Values of volume per atom, elastic constant C11, minimum optical phonon frequency and maximum zone-centre phonon frequency without LO shift for crystals of three elements

Calculated volume per atom, elastic constant C11, minimum optical phonon frequency and maximum zone-centre phonon frequency without LO shift are given here for 18 crystals of three elements. The method is PET-OMat-S, and the program is UPET.

| crystal | volume per atom (Å³) | C11 (GPa) | min. optical phonon at Γ (cm⁻¹) | max. phonon at Γ, no LO shift (cm⁻¹) |
|---|---|---|---|---|
| MnPtP (half-Heusler) | 16.7 | 139.84 | 198.7 | 213 |
| V2AlC (R3m) | 12.0 | 335.78 | 192.3 | 698 |
| AlRu2O4 (spinel) | 10.7 | 333.90 | 167.4 | 645 |
| FeNiSi4 (P4/mmm) | 13.0 | 208.81 | 145.7 | 372 |
| LuYFe4 (F-43m) | 15.4 | 123.03 | 128.4 | 250 |
| VW2N3 (P-6) | 10.5 | 409.90 | 126.3 | 676 |
| Ce2AsN (R-3m) | 20.7 | 148.56 | 99.6 | 264 |
| Ti3Mo2N5 (R-3m) | 9.8 | 435.15 | 94.9 | 551 |
| V2Ir9W (R3m) | 14.3 | 624.88 | 94.3 | 252 |
| FeRu6Sb (P4/mmm) | 14.2 | 316.08 | 83.2 | 222 |
| Fe5Co3Ni2 (P4/mmm) | 11.4 | 200.58 | 77.2 | 268 |
| Ga2TlP3 (I-4m2) | 23.2 | 115.80 | 50.1 | 336 |
| Sr4GeBr4 (P-43m) | 41.9 | 30.80 | 46.4 | 149 |
| Si5GeC4 (R3m) | 12.7 | 318.52 | 41.4 | 864 |
| In3As2P (P3m1) | 28.6 | 93.72 | 39.7 | 291 |
| ZnMo3N (Pm-3m) | 13.7 | 460.45 | -35.3 | 618 |
| Ta5VC4 (P-3m1) | 13.0 | 366.38 | -59.5 | 659 |
| Zr2W3N5 (R-3m) | 11.0 | 360.34 | -82.1 | 538 |

The elastic constant C11 ranges from 30.80 GPa for Sr4GeBr4 to 624.88 GPa for V2Ir9W. The volume per atom and the elastic constant C11 tend to move in opposite directions in this table. Compare V2Ir9W with AlRu2O4. The volume per atom of V2Ir9W is larger: 14.3 Å³ against 10.7 Å³. The elastic constant C11 of V2Ir9W is higher: 624.88 GPa against 333.90 GPa. The volume per atom hardly separates V2Ir9W (14.3 Å³) from FeRu6Sb (14.2 Å³). The elastic constant C11 does, at 624.88 GPa against 316.08 GPa. The 3 crystals that contain tungsten have a mean elastic constant C11 of 465.04 GPa. For the others the mean is 241.83 GPa. Some phonon frequencies in the table may be negative. Each negative value represents an imaginary frequency. An imaginary frequency marks the structure as unstable in this form.